We begin with a table of 16 point defects in crystals that contain silver, giving the outward shift of the neighbours and maximum shift of a host atom of each as calculated with r2SCAN in the unnamed program.

| crystal | crystal structure | defect | mean outward shift of neighbours (Å) | max. shift of a host atom (Å) |
|---|---|---|---|---|
| Ag2Au7 | P-31m | Ag vacancy, cell of 26 atoms | -0.05 | 0.07 |
| Hf2AgSb3 | P-4m2 | Ag vacancy, cell of 23 atoms | -0.05 | 0.09 |
| Mg2ZnAg | Heusler | Mg-on-Ag antisite, cell of 32 atoms | 0.09 | 0.09 |
| Li4CuAgBi2 | R3m | Ag-on-Cu antisite, cell of 32 atoms | 0.07 | 0.10 |
| NaLiAg2Cl4 | Pmm2 | Ag-on-Li antisite, cell of 32 atoms | 0.10 | 0.11 |
| AlGaAg2Se4 | I-4 | Al-on-Ag antisite (site 2 of 2), cell of 40 atoms | 0.11 | 0.13 |
| AgAuO | Cmme | Au-on-Ag antisite, cell of 24 atoms | -0.10 | 0.14 |
| YMgAg | P-62m | Mg-on-Ag antisite, cell of 27 atoms | 0.10 | 0.15 |
| CuAgBr2 | P-4m2 | Ag-on-Cu antisite, cell of 32 atoms | 0.24 | 0.24 |
| CuAgHgSnTe4 | I-4 | Hg vacancy, cell of 31 atoms | -0.23 | 0.24 |
| Cu3AgO2 | R-3m | Ag-on-Cu antisite, cell of 24 atoms | 0.24 | 0.24 |
| CrAg2O2 | P-3m1 | Cr vacancy, cell of 34 atoms | 0.23 | 0.25 |
| In4CuAg | I422 | In vacancy, cell of 23 atoms | -0.05 | 0.36 |
| Ag5Pb2O6 | P-31m | Ag-on-Pb antisite, cell of 26 atoms | 0.04 | 0.37 |
| Cu2Ag10Sn3Sb | Pm | Ag vacancy (site 7 of 10), cell of 31 atoms | -0.08 | 0.67 |
| AgInTe2 | I-42d | Te vacancy, cell of 31 atoms | 0.08 | 0.78 |

No clear tendency links the maximum shifts of a host atom to the outward shifts of the neighbours of these crystals. The maximum shift of a host atom is largest for the Te vacancy in AgInTe2 (0.78 Å) and smallest for the Ag vacancy in Ag2Au7 (0.07 Å).